# Computed effective electron mass, effective hole mass and band gap for a set of crystals with the rock-salt structure

For 7 crystals with the rock-salt structure, the effective electron mass, effective hole mass and band gap are given in the following table. The values were obtained from calculations with PBE+SOC in Elk 10.4.9. For the relaxation of the crystal structures, which was done before these calculations, r2SCAN had been used.

| crystal | electron mass (mₑ) | hole mass (mₑ) | band gap (eV) |
|---|---|---|---|
| InCl | 0.300 | 0.338 | 1.41 |
| KI | 0.332 | 0.946 | 3.63 |
| TlCl | 0.354 | 0.467 | 2.33 |
| KBr | 0.383 | 1.302 | 4.27 |
| NaCl | 0.397 | 1.295 | 5.15 |
| KCl | 0.448 | 1.702 | 5.16 |
| BaO | 0.514 | 1.019 | 2.07 |

The smallest band gap in this set, 1.41 eV, belongs to InCl, and the largest band gap, 5.16 eV, belongs to KCl. When the crystals are compared in pairs, the one with the larger effective hole mass usually also has the larger band gap. The trend does not hold everywhere. Compared with NaCl, KBr has a larger effective hole mass (1.302 mₑ against 1.295 mₑ), but its band gap is smaller (4.27 eV against 5.15 eV).